Using VASP 6.6.1 with PBEsol, we obtained the outward shift of the neighbours and maximum atomic spin moment of 11 point defects in crystals that contain silicon, listed below.

\begin{tabular}{lrrrr}
\hline
crystal & crystal structure & defect & mean outward shift of neighbours (Å) & max. spin moment of an atom (μB) \\
\hline
LaMnSi & P4/nmm & Mn vacancy, cell of 23 atoms & -0.29 & 2.2 \\
Sc2ZnSiO6 & P2\_1/c & Si-on-Zn antisite, cell of 40 atoms & -0.24 & 0.2 \\
Si5GeN8 & I-4 & N vacancy (next to 1 Ge and 2 Si), cell of 27 atoms & -0.09 & 0.2 \\
Si3N4 & P31c & N vacancy (site 4 of 4), cell of 27 atoms & -0.09 & 0.1 \\
ZnSiN2 & R3m & N vacancy (next to 3 Si and 1 Zn), −1.2\% biaxial strain in the (0001) plane, cell of 27 atoms & -0.06 & 0.1 \\
CeCoSi & P4/nmm & Co-on-Si antisite, cell of 24 atoms & -0.04 & 0.3 \\
MgSiAs2 & I-42d & Si-on-As antisite, cell of 32 atoms & 0.00 & 0.2 \\
Zr3Si3N8 & R3 & N vacancy (next to 3 Si), cell of 27 atoms & 0.02 & 0.1 \\
CoNiSi4 & R-3m & Co-on-Si antisite (4-fold site), cell of 24 atoms & 0.04 & 1.2 \\
YTaSi2O8 & I-4m2 & Si vacancy (site 1 of 2), cell of 35 atoms & 0.10 & 0.6 \\
Mg2SiGeO6 & R3 & Ge vacancy, cell of 39 atoms & 0.19 & 0.5 \\
\hline
\end{tabular}

The outward shift of the neighbours ranges from -0.29 Å for the Mn vacancy in LaMnSi to 0.19 Å for the Ge vacancy in Mg2SiGeO6. In this table, the outward shift of the neighbours and the maximum atomic spin moment show no clear relation.